## Computed mean nearest-neighbour distance, density and formation energy of crystals of two elements

We calculated the mean nearest-neighbour distance, density and formation energy of 13 crystals of two elements. The method was MACE-MPA-0, and the program was MACE. The results fill the table below.

| crystal | mean nearest-neighbour distance (Å) | density (g/cm³) | formation energy (eV/atom) |
|---|---|---|---|
| Ge2Sn (P6/mmm) | 2.95 | 6.59 | 0.244 |
| W3Mo (Cmcm) | 2.74 | 16.87 | 0.000 |
| GaAu2 (P6_3/mmc) | 2.74 | 14.49 | -0.096 |
| HfCo (CsCl type) | 2.73 | 12.64 | -0.391 |
| Nb2Te5 (Cmmm) | 2.71 | 5.48 | -0.102 |
| Ti3W4 (I4mm) | 2.66 | 12.77 | 0.219 |
| TaAs (rock salt) | 2.62 | 11.86 | 0.044 |
| LaSi6 (P4/nbm) | 2.58 | 4.01 | -0.031 |
| Fe3Cu5 (Pmm2) | 2.53 | 8.39 | 0.125 |
| FeNi2 (Cmmm) | 2.50 | 8.50 | -0.068 |
| ZnS (P6_3mc) | 2.36 | 4.00 | -0.816 |
| CuCl (zinc blende) | 2.35 | 4.10 | -0.483 |
| GeO2 (C2/c) | 1.75 | 3.40 | -1.769 |

W3Mo has the highest density in the table, at 16.87 g/cm³. GeO2 has the lowest, at 3.40 g/cm³. As a rule, the mean nearest-neighbour distance goes up with the density. It is a tendency, not a law. The tendency does not hold for Ti3W4 and Ge2Sn. With 12.77 g/cm³ against 6.59 g/cm³, Ti3W4 has the higher density, but with 2.66 Å against 2.95 Å, its mean nearest-neighbour distance is smaller.